The table below lists the density and lattice parameter a of 6 crystals of space group P4/nmm that contain arsenic, calculated with WC in SIESTA. The values of the mean atomic mass derive from the formula of each crystal, not from the calculations.

| crystal | density (g/cm³) | a (Å) | mean atomic mass (u) |
|---|---|---|---|
| NaMgAs | 2.93 | 4.41 | 40.74 |
| LaFeAsO | 7.03 | 3.99 | 71.42 |
| LaZn2AlAs | 6.19 | 4.50 | 74.31 |
| LaZn2GaAs | 7.01 | 4.48 | 82.86 |
| LaZn2InAs | 7.11 | 4.64 | 91.88 |
| LaZn2SnAs | 7.08 | 4.73 | 92.66 |

The data suggest that the mean atomic mass is generally higher in crystals whose lattice parameter a is larger. One departure from the trend involves NaMgAs and LaFeAsO: NaMgAs has the larger lattice parameter a of the two (4.41 Å versus 3.99 Å) but the lower mean atomic mass (40.74 u versus 71.42 u). The lattice parameter a ranges from 3.99 Å for LaFeAsO to 4.73 Å for LaZn2SnAs.